**Table of films that contain phosphorus with their computed electron affinity and band gap**

Each row is one of 13 films that contain phosphorus, and the columns give the electron affinity and band gap. The numbers are calculated, using r2SCAN as implemented in the unnamed plane-wave code.

```
crystal            crystal structure                    film  electron affinity (eV)  band gap (eV)
Ca2PN3(001)                     Cmce                   5.6 Å                     1.6          2.615
In2SbP(110)                        –  8 Å, Sb at the surface                     3.7          0.907
GaAlP2(11-20)                   P3m1                   7.6 Å                     3.7          2.203
In5Sb2P3(100)                   Imm2                   8.6 Å                     3.8          1.367
MgZn2P2(11-20)                 P-3m1                   9.8 Å                     3.8          0.983
InP(110)                           –   8 Å, P at the surface                     3.9          1.615
CdGeAsP(11-20)                   R3m                   4.1 Å                     4.4          1.264
AlGaPN(11-20)                    R3m                   8.6 Å                     4.4          0.449
HgP4(010)                     P2_1/c                  10.4 Å                     4.4          0.677
GaIn2P3(11-20)                  P3m1                   6.1 Å                     4.6          0.891
Ga3Sb2P(010)                    Imm2                   6.2 Å                     4.7          0.308
Al2GaIn2P5(11-20)                R3m                   6.0 Å                     4.8          0.900
Al5As3P2(11-20)                  R3m                   6.0 Å                     5.0          0.646
```

The band gap spans from 0.308 eV for Ga3Sb2P(010) up to 2.615 eV for Ca2PN3(001). If you sort by band gap, the electron affinity tends to drop as you go along. It is a tendency, not a strict rule. Al2GaIn2P5(11-20) and AlGaPN(11-20) go against the trend. Al2GaIn2P5(11-20) has the larger band gap of the two (0.900 eV versus 0.449 eV), but its electron affinity of 4.8 eV is larger than the 4.4 eV we get for AlGaPN(11-20).